The following table contains the density, volume per atom and density of states near the Fermi level of 11 crystals of space group P3m1. None of the values are measured. They were obtained from calculations with rev-vdW-DF2 in VASP 6.6.1. The mean atomic mass is derived from the composition given by the formula, not from any calculation.

<table>
<tr><th>crystal</th><th>density (g/cm³)</th><th>volume per atom (Å³)</th><th>DOS within 0.2 eV of the Fermi level (states/eV per atom)</th><th>mean atomic mass (u)</th></tr>
<tr><td>ZrNbVS6</td><td>4.1</td><td>19.414</td><td>0.449</td><td>47</td></tr>
<tr><td>Si3SnC2</td><td>4.2</td><td>14.976</td><td>0.264</td><td>38</td></tr>
<tr><td>GeTe</td><td>5.5</td><td>30.418</td><td>0.149</td><td>100</td></tr>
<tr><td>VGe2SbSe5</td><td>5.7</td><td>22.983</td><td>0.358</td><td>79</td></tr>
<tr><td>ReSnS4</td><td>5.8</td><td>20.545</td><td>0.432</td><td>72</td></tr>
<tr><td>MnGa2GeTe5</td><td>6.3</td><td>26.481</td><td>0.477</td><td>101</td></tr>
<tr><td>HfMoSnSe6</td><td>6.8</td><td>23.665</td><td>0.246</td><td>96</td></tr>
<tr><td>Ge2SnPbTe5</td><td>6.8</td><td>30.274</td><td>0.517</td><td>123</td></tr>
<tr><td>NbMoTe2Se2</td><td>7.1</td><td>23.516</td><td>0.578</td><td>100</td></tr>
<tr><td>TiWTeSe3</td><td>7.4</td><td>22.302</td><td>0.340</td><td>99</td></tr>
<tr><td>VPtTe2Se2</td><td>7.8</td><td>23.330</td><td>0.534</td><td>110</td></tr>
</table>

The volume per atom ranges from 14.976 Å³ for Si3SnC2 to 30.418 Å³ for GeTe. In general, the volume per atom is larger where the mean atomic mass is higher, with some exceptions.

The comparison of VPtTe2Se2 with GeTe runs against this pattern. Although VPtTe2Se2 has a higher mean atomic mass (110 u versus 100 u), its volume per atom of 23.330 Å³ is smaller than that of GeTe (30.418 Å³). Of the crystals listed, 4 contain germanium. Their mean volume per atom is 27.539 Å³, while the mean for all others is 21.107 Å³. Little separates GeTe and TiWTeSe3 in mean atomic mass (100 u and 99 u), but their volume per atom clearly differs, at 30.418 Å³ and 22.302 Å³ respectively.

Calculations of this kind do not show whether all of these crystals can be made, and some of them exist only on paper.